Calculated formation energy, mean nearest-neighbour distance, density and band gap for a set of crystals that contain sulfur

The formation energy, mean nearest-neighbour distance, density and band gap shown below for 10 crystals that contain sulfur were calculated with optB88-vdW, with every run done in SIESTA.

```
crystal      structure  formation energy (eV/atom)  mean nearest-neighbour distance (Å)  density (g/cm³)  band gap (eV)
PbS          rock salt                      -0.800                               3.0175              7.2          0.615
Mg2InCuS4        I-42m                      -1.190                               2.4038              3.2          1.139
Na2HgSnSe3S         Cm                      -0.742                               2.6554              4.7          0.179
SrZnSO            Cmcm                      -2.104                               2.2621              4.6          2.248
Sn2SeS            R-3m                      -0.610                               2.9882              5.3          0.000
Mg7Se3S4           R3m                      -1.562                               2.5069              2.5          2.768
Ga2Tl2Se3S        P3m1                      -0.374                               2.6247              6.0          0.000
Ni2Bi2Se3S3         R3                      -0.281                               2.4695              6.2          0.000
Zn2CdHgS4         P3m1                      -0.762                               2.4396              5.1          0.628
Al2SeS             R3m                      -1.037                               2.4227              2.8          1.339
```

Ni2Bi2Se3S3 has the highest formation energy in the set, at -0.281 eV/atom, while the lowest formation energy belongs to SrZnSO, at -2.104 eV/atom. There is a general trend for the band gap to fall as the formation energy rises, although it does not hold for every crystal. The trend has exceptions. Mg7Se3S4 has a higher formation energy than SrZnSO (-1.562 eV/atom against -2.104 eV/atom), yet its band gap, 2.768 eV, is larger than that of SrZnSO, 2.248 eV.